### Crystals of space group I-42m: computed formation energy and lattice parameter a

For 10 crystals of space group I-42m, the formation energy and lattice parameter a were computed with PET-MAD-S 1.6+D3(BJ) in UPET. The table shows them. The mean atomic mass in the table is not a calculated result. It follows from the formula.

```
crystal     formation energy (eV/atom)  a (Å)  mean atomic mass (u)
GaInCu2S4                      −0.7334  5.395                    55
Zn2GeS4                        −0.8138  5.428                    47
GaInAu2S4                      −0.4496  5.475                    88
Li3PS4                         −1.1599  5.482                    23
ZnIn2Se4                       −0.7486  5.757                    87
GaCd2AuS4                      −0.6789  5.771                    77
CdCu2SnSe4                     −0.4342  5.824                    84
CdAg2SiTe4                     −0.1942  6.253                   108
CdAg2GeTe4                     −0.1835  6.296                   114
CdAg2SnTe4                     −0.2419  6.404                   120
```

CdAg2SnTe4 has the largest lattice parameter a in the table (6.404 Å). The smallest lattice parameter a belongs to GaInCu2S4 (5.395 Å). There is a tendency for the mean atomic mass to be higher in crystals whose lattice parameter a is larger.

An exception is GaCd2AuS4: its lattice parameter a is larger than that of GaInAu2S4 (5.771 Å against 5.475 Å), yet its mean atomic mass is lower (77 u against 88 u). For the 3 crystals that contain tellurium, the lattice parameter a averages 6.318 Å. The remaining crystals average 5.590 Å. The calculations do not establish that all of these crystals can be made. A few of them exist only on paper.